Calculated mean nearest-neighbour distance and density of crystals of space group P2_1/m that contain phosphorus

The table lists the mean nearest-neighbour distance and density of 10 crystals of space group P2_1/m that contain phosphorus, calculated with PBE in VASP 6.6.1.

\begin{tabular}{lrr}
\hline
crystal & mean nearest-neighbour distance (Å) & density (g/cm³) \\
\hline
KPH2 & 1.82 & 1.42 \\
Na2ScPCO7 & 1.63 & 2.47 \\
SiGe2P4 & 2.31 & 3.02 \\
Ga2AsP & 2.39 & 4.53 \\
Zr2NiP & 2.50 & 6.72 \\
Zr2CoP & 2.49 & 6.77 \\
ZrHfCuP & 2.52 & 8.94 \\
ZrHfNiP & 2.49 & 9.03 \\
ZrHfPdP & 2.59 & 9.36 \\
ZrHfPtP & 2.61 & 11.33 \\
\hline
\end{tabular}

In general, a higher density goes with a larger mean nearest-neighbour distance in this table, although the relation does not hold for every pair. An exception to this tendency is ZrHfNiP: its density is higher than that of Zr2NiP (9.03 g/cm³ against 6.72 g/cm³), yet its mean nearest-neighbour distance is smaller (2.49 Å against 2.50 Å). For the series ZrHfNiP 9.03 g/cm³, ZrHfPdP 9.36 g/cm³, ZrHfPtP 11.33 g/cm³, where only one element changes down its group, the density is found to increase monotonically. The 6 crystals that contain zirconium have a mean density of 8.69 g/cm³, the remaining ones a mean of 2.86 g/cm³. Among the listed crystals, the density of ZrHfPtP is highest and that of KPH2 is lowest, with 11.33 g/cm³ and 1.42 g/cm³ respectively. Volumes from PBE are usually slightly larger than measured ones, which makes the densities slightly too low. Calculations of this kind do not show whether all of these crystals can be made. Some of them exist only on paper.